The table lists the mean nearest-neighbour distance and density of 20 crystals that contain lead, calculated with r2SCAN in the unnamed plane-wave code. The mean atomic mass is fixed by the formula and does not depend on the calculations.

```
crystal	mean nearest-neighbour distance (Å)	mean atomic mass (u)	density (g/cm³)
Sn3PbO8 (Cmmm)	2.07	57.6	7.620
CaPb3F8 (Pm-3m)	2.45	67.8	6.910
HgPb2H6 (I4/mmm)	2.10	69.0	9.121
ZrNbPb2O6 (Pmm2)	2.11	69.5	8.183
RuPbO3 (Imma)	2.11	71.3	9.563
ZrSnPb2O6 (I4mm)	2.14	72.0	8.460
HfPb3O8 (Immm)	2.11	77.3	9.393
Nb6PbSe16 (Amm2)	2.51	88.2	5.531
Si5Pb3 (Amm2)	2.50	95.3	5.896
Si5Pb3 (Pmm2)	2.50	95.3	5.890
Fe2PtPb (F-43m)	2.75	128.5	13.350
FePb (P6/mmm)	2.78	131.5	10.620
Pb6Te3SeS2 (P31m)	2.93	147.4	6.244
HgSn2Pb3Te6 (C2/m)	3.16	152.1	7.687
La4InSnPb4 (P4/m)	3.17	161.8	8.377
PbBi2Te4 (I-4m2)	3.14	162.2	7.377
BaPb2 (Pnma)	3.28	183.9	7.868
PtRhPb4 (I422)	2.95	187.8	13.546
LaPb3 (Cu3Au type)	3.50	190.1	10.419
WPb2 (P6_422)	2.97	199.4	14.976
```

- As a tendency, a higher mean atomic mass goes with a larger mean nearest-neighbour distance.
- For RuPbO3 and CaPb3F8 the order is different: RuPbO3 has the higher mean atomic mass (71.3 u versus 67.8 u), while its mean nearest-neighbour distance (2.11 Å) is smaller than that of CaPb3F8 (2.45 Å).
- Values of mean nearest-neighbour distance range from 2.07 Å for Sn3PbO8 to 3.50 Å for LaPb3.